## Table of gap between filled and empty levels and maximum atomic spin moment for point defects in crystals that contain phosphorus

For 6 point defects in crystals that contain phosphorus, we calculated the gap between filled and empty levels and maximum atomic spin moment with HSE03, using VASP 6.6.1. The results are collected in the table below. The geometries used here come from an earlier relaxation with r2SCAN.

| crystal | crystal structure | defect | gap between filled and empty levels (eV) | max. spin moment of an atom (μB) |
|---|---|---|---|---|
| Ga7Sb2As4P | R3m | As-on-Ga antisite (site 5 of 7), cell of 42 atoms | 0.042 | 0.000 |
| Ga5SbAsP3 | R3m | Ga vacancy (site 5 of 5), cell of 29 atoms | 0.000 | 0.151 |
| Al7As6P | R3m | As vacancy (site 4 of 6), cell of 41 atoms | 0.000 | 0.072 |
| LiVPO5 | Pnma | Zn-doped, cell of 32 atoms | 0.000 | 1.334 |
| Al6GaP7 | Cm | Ti-doped, cell of 42 atoms | 1.589 | 0.828 |
| SnPS3 | Pc | S-on-P antisite (site 2 of 2), cell of 40 atoms | 1.007 | 0.360 |

Of all entries, Zn-doped LiVPO5 has the largest maximum atomic spin moment (1.334 μB), while the As-on-Ga antisite in Ga7Sb2As4P has the smallest (0.000 μB). For these crystals, knowing the gap between filled and empty levels tells you little about the maximum atomic spin moment. Splitting the table helps here: 3 crystals contain arsenic, with a mean maximum atomic spin moment of 0.074 μB, while the other crystals average 0.841 μB.